Crystals of space group P2/m: volume per atom, formation energy and density

This brief covers 12 crystals of space group P2/m. Their volume per atom, formation energy and density were calculated with PBEsol, run in VASP. The mean atomic mass column follows directly from each formula and was not calculated. Such calculations cannot confirm that all of these crystals can be made. Some have so far existed only on paper.

| crystal | mean atomic mass (u) | volume per atom (Å³) | formation energy (eV/atom) | density (g/cm³) |
|---|---|---|---|---|
| HfTi2VO8 | 38 | 10.69 | -3.04 | 5.866 |
| TiNbRu2O8 | 39 | 10.74 | -1.99 | 6.067 |
| Zr3Hf2Ti3N8 | 55 | 10.81 | -1.93 | 8.512 |
| ZrTi2N3 | 38 | 10.22 | -1.90 | 6.201 |
| Li4ScNbN4 | 22 | 9.38 | -1.13 | 3.923 |
| Ti6P5C | 38 | 14.15 | -1.09 | 4.441 |
| Ta8NbWC10 | 92 | 10.89 | -0.58 | 14.059 |
| Sn4TeSeS2 | 93 | 26.04 | -0.40 | 5.944 |
| TaPt2SnTe8 | 143 | 26.83 | -0.23 | 8.823 |
| Al3Cu2Ag | 53 | 14.22 | -0.10 | 6.150 |
| Co4PdPt2Ir | 116 | 12.85 | 0.04 | 14.938 |
| AgAuRh2 | 128 | 15.04 | 0.21 | 14.097 |

The mean atomic mass and the volume per atom broadly move together: crystals with a higher mean atomic mass generally have a larger volume per atom. For Zr3Hf2Ti3N8 and Ti6P5C the order is different: Zr3Hf2Ti3N8 has the higher mean atomic mass (55 u versus 38 u), while its volume per atom (10.81 Å³) is smaller than that of Ti6P5C (14.15 Å³). Ta8NbWC10 relative to Al3Cu2Ag is a further case. Its mean atomic mass is higher (92 u and 53 u respectively), whereas its volume per atom is smaller (10.89 Å³ and 14.22 Å³ respectively).